The formation energy and volume per atom shown here for 13 crystals that contain sulfur come from r2SCAN calculations run in the unnamed code. No calculation is involved in the mean atomic mass, which is taken from the formula.

| crystal | structure | mean atomic mass (u) | formation energy (eV/atom) | volume per atom (Å³) |
|---|---|---|---|---|
| InCuSeS | C2 | 72.3 | -0.5381 | 22.945 |
| Ge4TeS3 | R-3m | 64.3 | -0.0883 | 21.302 |
| ScAlCu2SeS3 | P1 | 46.8 | -1.1181 | 20.314 |
| Cd6Se5S | P3m1 | 91.8 | -0.7691 | 28.265 |
| Ag2GeS3 | Cc | 64.1 | -0.3139 | 22.227 |
| Zn2Cd2TeS3 | P3m1 | 72.4 | -0.7196 | 24.536 |
| ZnCd3SeS3 | Ima2 | 72.2 | -0.8307 | 24.619 |
| Ni3Cu3SeS5 | P3m1 | 50.5 | -0.2604 | 16.112 |
| CdCu2SnSeS3 | Cm | 66.7 | -0.5210 | 21.985 |
| MgGeS3 | R-3 | 38.6 | -0.7716 | 19.037 |
| InCdSbS | R3m | 95.3 | -0.4652 | 30.460 |
| CuPS | Pnma | 42.2 | -0.3106 | 17.300 |
| Ti4SN4O | Cm | 29.6 | -1.7533 | 16.734 |

In these data, formation energy and mean atomic mass do not appear to be related in any clear way. Cd6Se5S and MgGeS3 have nearly the same formation energy (-0.7691 eV/atom and -0.7716 eV/atom) but clearly different mean atomic mass, 91.8 u against 38.6 u.